## Calculated band gaps of crystals of space group R-3 that contain oxygen

The table lists band gaps for 6 crystals of space group R-3 that contain oxygen, calculated with PBE+D3 in ABINIT 10.8.3. Structures: relaxed with PBE prior to the calculations reported here. Mean atomic masses are taken from the formulas, not from the calculations.

\begin{tabular}{lrr}
\hline
crystal & band gap (eV) & mean atomic mass (u) \\
\hline
ZnSnO3 & 1.294 & 46.4 \\
Ga2O3 & 2.364 & 37.5 \\
ZnGeO3 & 2.138 & 37.2 \\
AlGaO3 & 3.544 & 28.9 \\
Al3GaO6 & 4.480 & 24.7 \\
Al2O3 & 5.637 & 20.4 \\
\hline
\end{tabular}

The largest band gap in the table belongs to Al2O3 (5.637 eV), the smallest band gap to ZnSnO3 (1.294 eV). Where the mean atomic mass is higher, the band gap is mostly smaller. The tendency does not hold in every case. Compare Ga2O3 and ZnGeO3: the former has the higher mean atomic mass (37.5 u against 37.2 u), but its band gap is larger (2.364 eV against 2.138 eV). For the 3 entries that contain aluminium, the mean band gap is 4.554 eV, compared with 1.932 eV for all other entries.